### Density and volume per atom for a set of crystals that contain zirconium

For 12 crystals that contain zirconium, we calculated the density and volume per atom using HISS+SOC as implemented in the unnamed plane-wave code, and the results are collected here. We list the mean atomic mass for reference. It follows from the formula.

| crystal | density (g/cm³) | volume per atom (Å³) | mean atomic mass (u) |
|---|---|---|---|
| ZrTaAlC (P6_3mc) | 8.375 | 15.42 | 77.8 |
| ZrTe (NiAs type) | 7.740 | 23.47 | 109.4 |
| Zr3Te2Se (Cmcm) | 7.559 | 22.26 | 101.3 |
| Zr2TeSe (Amm2) | 7.488 | 21.57 | 97.3 |
| Zr6TeSe5 (P-62m) | 7.331 | 20.19 | 89.1 |
| ZrSe (NiAs type) | 7.245 | 19.50 | 85.1 |
| ZrV2C (Cmcm) | 6.747 | 12.62 | 51.3 |
| Zr4Si3Ge5 (Cm) | 6.484 | 17.34 | 67.7 |
| ZrHfTi2Si4 (Pm) | 6.305 | 15.73 | 59.7 |
| ZrNiSi2 (Pmn2_1) | 6.098 | 14.03 | 51.5 |
| ZrSi2 (Cmcm) | 4.965 | 16.43 | 49.1 |
| ZrS2 (Pca2_1) | 4.315 | 19.93 | 51.8 |

The volume per atom and the mean atomic mass broadly rise together: where the volume per atom is larger, the mean atomic mass is mostly higher. An exception appears for ZrS2 and ZrTaAlC, where ZrS2 has the larger volume per atom (19.93 Å³ against 15.42 Å³) but a lower mean atomic mass (51.8 u against 77.8 u).

We see the same departure for ZrSi2 compared with ZrNiSi2. The volume per atom is larger for ZrSi2 (16.43 Å³ against 14.03 Å³), yet the mean atomic mass is lower for ZrSi2 (49.1 u against 51.5 u). Zr6TeSe5 and ZrS2 are close in volume per atom (20.19 Å³, 19.93 Å³) yet far apart in mean atomic mass (89.1 u, 51.8 u). For the 4 crystals that contain tellurium, the volume per atom averages 21.87 Å³. The other crystals average 16.38 Å³. The volume per atom is largest for ZrTe (23.47 Å³) and smallest for ZrV2C (12.62 Å³).